Listed here are 14 crystals of space group Amm2 that contain phosphorus with their density and estimated Vickers hardness, calculated at the PBEsol level using VASP 6.6.1.

```
crystal     density (g/cm³)  estimated Vickers hardness (GPa)
Ga4As3P                 5.0                                 7
Al4AsP3                 2.7                                 7
Al4P3N                  2.5                                 7
Al4Sb3P                 3.9                                 5
Al2In2As3P              4.5                                 5
AlB3P4                  2.8                                15
In4As3P                 5.4                                 4
AlIn3Sb2P2              5.0                                 4
GaIn3As2P2              5.1                                 5
Ga2In2Sb3P              5.4                                 4
Al2B2AsP3               3.1                                11
GaIn3Sb2P2              5.3                                 4
B4SbP3                  4.1                                20
Al3InAs3P               4.0                                 6
```

Crystals with a higher density mostly have a lower estimated Vickers hardness. Compared with Al4Sb3P, Ga4As3P has a higher density, 5.0 g/cm³ against 3.9 g/cm³. Its estimated Vickers hardness, however, is higher: 7 GPa for Ga4As3P and 5 GPa for Al4Sb3P. Of the crystals in the table, 7 contain indium. Their mean density is 5.0 g/cm³, compared with 3.4 g/cm³ for the remaining ones.